# Crystals that contain yttrium: elastic constant C44 and density of states near the Fermi level

9 crystals that contain yttrium. Columns: elastic constant C44 and density of states near the Fermi level. Values calculated with PBEsol, run in the unnamed plane-wave code.

| crystal | structure | C44 (GPa) | DOS within 0.2 eV of the Fermi level (states/eV per atom) |
|---|---|---|---|
| YSc2BN4 | I4/mmm | 73 | 0.03 |
| YZn2 | cubic Laves | 47 | 0.70 |
| YH2 | fluorite | 71 | 0.23 |
| YFe2Si2 | I4/mmm | 96 | 0.89 |
| YPt6B2 | P6/mmm | 21 | 0.29 |
| YSc2N3 | P-3m1 | 148 | 0.03 |
| Y3ScO | Pm-3m | 52 | 1.17 |
| Y4TaN5 | I4 | 123 | 0.23 |
| Li3Y | Fm-3m | 2 | 1.22 |

- In most rows a higher elastic constant C44 goes with a lower density of states near the Fermi level.
- YFe2Si2 vs YH2: the elastic constant C44 of YFe2Si2 is higher (96 GPa vs 71 GPa), its density of states near the Fermi level higher (0.89 states/eV per atom vs 0.23 states/eV per atom). Contrary to the trend.
- Y3ScO and YPt6B2 also go against the trend: Y3ScO has the higher elastic constant C44 (52 GPa vs. 21 GPa), but its density of states near the Fermi level is higher (1.17 states/eV per atom vs. 0.29 states/eV per atom).